### Bulk modulus, shear modulus and lattice parameter a in crystals of space group Pmmm that contain carbon

This table covers 14 crystals of space group Pmmm that contain carbon. It gives their bulk modulus, shear modulus and lattice parameter a, calculated with MACE-MPA-0. The program was MACE 0.3.16.

```
crystal      bulk modulus (GPa)  shear modulus (GPa)   a (Å)
ZrHf3C3N                  289.8                  203  3.2856
Hf4P3C                    149.7                   93  3.5112
TaNb3C4                   345.4                  188  3.1789
Cd2Co3Ni3C2               163.2                   67  3.7846
V4CN3                     304.3                  126  2.9210
Lu2CoIrC2                 158.1                   74  3.5774
Zr4CN3                    250.7                  157  3.2868
Mg2Co3Ni3C2               153.5                   69  3.7940
HfTi3C2N2                 280.5                  200  3.0997
Lu2CoRhC2                 142.0                   64  3.5688
Ti4CN3                    271.1                  194  3.0183
Lu2CoPtC2                 148.2                   70  3.5941
TiCrCN                    203.8                  116  2.9698
ZrHf3PC3                  202.7                  136  3.3551
```

The largest lattice parameter a belongs to Mg2Co3Ni3C2, at 3.7940 Å. The smallest lattice parameter a belongs to V4CN3, at 2.9210 Å. There is a negative tendency. Where the lattice parameter a is larger, the bulk modulus is mostly lower. Compare ZrHf3C3N and TiCrCN. The lattice parameter a of ZrHf3C3N is larger: 3.2856 Å against 2.9698 Å. But its bulk modulus is higher: 289.8 GPa against 203.8 GPa. The tendency also fails for Cd2Co3Ni3C2 compared with Hf4P3C. Cd2Co3Ni3C2 has the larger lattice parameter a (3.7846 Å against 3.5112 Å). Its bulk modulus is nevertheless higher (163.2 GPa against 149.7 GPa). Crystals that contain cobalt: 5 entries, mean lattice parameter a 3.6638 Å. All others: mean lattice parameter a 3.1807 Å.